## Crystals of space group R-3 that contain fluorine: effective electron mass, mean nearest-neighbour distance and band gap

Here we list effective electron mass, mean nearest-neighbour distance and band gap for 8 crystals of space group R-3 that contain fluorine. The calculations used r2SCAN and were run in VASP 6.6.1. Mean atomic mass comes from the chemical formula, not from the calculations.

| crystal | electron mass (mₑ) | mean atomic mass (u) | mean nearest-neighbour distance (Å) | band gap (eV) |
|---|---|---|---|---|
| NaBiF6 | 1.3 | 43.2 | 2.04 | 3.7 |
| CsBiF6 | 1.2 | 57.0 | 2.15 | 3.8 |
| LiAsF6 | 1.0 | 24.5 | 1.78 | 6.5 |
| KAsF6 | 0.9 | 28.5 | 1.88 | 6.3 |
| RbAsF6 | 0.9 | 34.3 | 1.90 | 6.5 |
| NaSbF6 | 0.9 | 32.3 | 1.94 | 6.1 |
| BaSnF6 | 0.6 | 46.3 | 2.08 | 6.3 |
| CdSnF6 | 0.5 | 43.1 | 2.01 | 4.8 |

Of the crystals listed, 3 contain arsenic. On average their band gap is 6.4 eV. The other crystals average 4.9 eV. As a rule of thumb, a larger band gap comes with a smaller mean nearest-neighbour distance in this table. Some crystals do not follow it. The trend does not hold for BaSnF6 and CdSnF6. Band gap: 6.3 eV for BaSnF6, 4.8 eV for CdSnF6. Mean nearest-neighbour distance: 2.08 Å for BaSnF6, 2.01 Å for CdSnF6. So BaSnF6 has the larger band gap, but its mean nearest-neighbour distance is larger.